We calculated maximum zone-centre phonon frequency without LO shift, minimum optical phonon frequency and lattice parameter a for 8 crystals of space group Pmm2 that contain sulfur. The method was PET-MAD-S 1.6. The program was UPET 0.3.1. The results are listed below. Unlike the other columns, the mean atomic mass needs no calculation. It is fixed by the formula.

| crystal | max. phonon at Γ, no LO shift (cm⁻¹) | min. optical phonon at Γ (cm⁻¹) | mean atomic mass (u) | a (Å) |
|---|---|---|---|---|
| CdPb3Te3S | 207.1 | -27.8 | 143.6 | 4.9709 |
| TlCuSeS | 259.7 | 45.3 | 94.7 | 4.0724 |
| Hg4SeS3 | 264.9 | 20.8 | 122.2 | 4.2396 |
| Cd4SeS3 | 289.7 | 38.4 | 78.1 | 4.1990 |
| Zn4SeS3 | 327.4 | 70.2 | 54.6 | 3.8593 |
| Zr2ZnPbS6 | 418.6 | 13.0 | 64.7 | 4.1917 |
| Ta3VS10 | 454.2 | -248.8 | 65.3 | 4.5484 |
| CdGeCS | 709.5 | 95.6 | 57.3 | 3.3641 |

The minimum optical phonon frequency ranges from -248.8 cm⁻¹ for Ta3VS10 to 95.6 cm⁻¹ for CdGeCS. The minimum optical phonon frequencies mostly run against the lattice parameters a. A crystal with a larger lattice parameter a usually has a lower minimum optical phonon frequency. CdPb3Te3S and Ta3VS10 run against this tendency. The lattice parameter a of CdPb3Te3S is larger, at 4.9709 Å against 4.5484 Å. Yet its minimum optical phonon frequency is higher, at -27.8 cm⁻¹ against -248.8 cm⁻¹. In Zn4SeS3 70.2 cm⁻¹, Cd4SeS3 38.4 cm⁻¹, Hg4SeS3 20.8 cm⁻¹, one element goes down its group of the periodic table. The minimum optical phonon frequency decreases steadily along the series. Read a negative phonon frequency in this table as an imaginary one. An imaginary frequency indicates that the crystal is not stable in the listed structure.